Table of net spin moment per atom, degree of spin polarisation near the Fermi level and mean nearest-neighbour distance for crystals of space group P4/nmm

We calculated the net spin moment per atom, degree of spin polarisation near the Fermi level and mean nearest-neighbour distance of 10 crystals of space group P4/nmm with PBEsol in the unnamed code, and the table summarizes the results.

| crystal | net moment per atom (μB) | degree of spin polarisation (%) | mean nearest-neighbour distance (Å) |
|---|---|---|---|
| SmClO | 1.67 | 100.00 | 2.54 |
| SmCoAsF | 1.56 | 86.12 | 2.38 |
| MnCdBi2 | 0.87 | 37.69 | 2.97 |
| LiMnBi2 | 0.83 | 20.50 | 2.92 |
| YMnGa | 0.78 | 43.99 | 2.66 |
| TiCo | 0.52 | 12.02 | 2.45 |
| LaMnPO | 0.32 | 69.92 | 2.29 |
| VAu | 0.20 | 10.80 | 2.64 |
| ZrRuN | 0.14 | 9.01 | 2.12 |
| ThCo2Sn2 | 0.13 | 2.71 | 2.62 |

The degree of spin polarisation near the Fermi level ranges from 2.71 % for ThCo2Sn2 to 100.00 % for SmClO. Crystals with a higher degree of spin polarisation near the Fermi level mostly have a larger net spin moment per atom as well, though this is a tendency and not a strict rule. LaMnPO and LiMnBi2 go against this trend. LaMnPO has the higher degree of spin polarisation near the Fermi level of the two (69.92 % against 20.50 %), yet its net spin moment per atom (0.32 μB) is smaller than that of LiMnBi2 (0.83 μB).